Table of band gap, formation energy and volume per atom for crystals that contain gallium

I used VASP with PBEsol to calculate the band gap, formation energy and volume per atom of 16 crystals that contain gallium. The table collects the results.

```
crystal              band gap (eV)  formation energy (eV/atom)  volume per atom (Å³)
Sc7GaN8 (Pmm2)                2.30                     -1.5556                 13.88
GaAlN2 (C2)                   2.18                     -0.8859                 10.53
Al2GaInS6 (Pm)                1.43                     -0.7953                 22.76
Ga3AsP2 (P-4m2)               1.26                     -0.3682                 20.91
Y5Ga2N7 (R3m)                 0.84                     -1.1623                 16.03
GaB3As4 (P-43m)               0.40                      0.0751                 15.72
Ga2WB2 (Imm2)                 0.00                      0.2209                 12.33
AlGa7Sb4As4 (Pm)              0.00                     -0.1959                 25.64
Al4Ga2SbAs5 (P3m1)            0.00                     -0.3069                 23.88
MnCr3GaSn (P4mm)              0.00                      0.0860                 12.82
Mg14VGa (Amm2)                0.00                      0.0683                 21.15
Ga3In2TlSb6 (Pmm2)            0.00                     -0.0373                 31.84
Li8Al3GaRh4 (P-43m)           0.00                     -0.4540                 13.05
Ga12CoIr3 (Amm2)              0.00                     -0.3440                 16.78
GaAuAsP (Pmm2)                0.00                     -0.0299                 21.53
V3Ga (Pm-3n)                  0.00                     -0.2045                 13.18
```

I see no clear relation between the band gap and the volume per atom in this table. For the crystals that contain antimony, 3 in all, the volume per atom averages 27.12 Å³, while the others average 16.21 Å³. No crystal here has a volume per atom above that of Ga3In2TlSb6 (31.84 Å³) or below that of GaAlN2 (10.53 Å³).